# Crystals that contain gallium: calculated minimum direct gaps

The table below lists the minimum direct gaps of 7 crystals that contain gallium, calculated at the PBEsol level with PySCF. The crystal structures used in these calculations had previously been relaxed at the r2SCAN level. Unlike the other columns, the mean atomic mass was obtained from the formula rather than from the calculations.

```
crystal            minimum direct gap (eV)  mean atomic mass (u)
YSc4GaN6 (P2/m)                       0.22                 35.21
ScAl3Ga2N6 (C2/m)                     2.93                 29.12
Al5GaN6 (P3m1)                        3.45                 24.06
Sc5GaN6 (P-6m2)                       1.49                 31.55
Sc3GaN4 (Cmmm)                        0.42                 32.58
Ga4SbP3 (P-43m)                       0.31                 61.70
ScGa2In3N6 (C2/m)                     1.44                 51.08
```

Among the crystals in the table, Al5GaN6 has the largest minimum direct gap (3.45 eV), whereas YSc4GaN6 has the smallest (0.22 eV). Across the table, the mean atomic mass generally runs opposite to the minimum direct gap: where the minimum direct gap is larger, the mean atomic mass is usually lower. For Ga4SbP3 and YSc4GaN6 the tendency does not hold. With 0.31 eV, the minimum direct gap of Ga4SbP3 is larger than the 0.22 eV of YSc4GaN6, yet its mean atomic mass, 61.70 u, is higher than 35.21 u.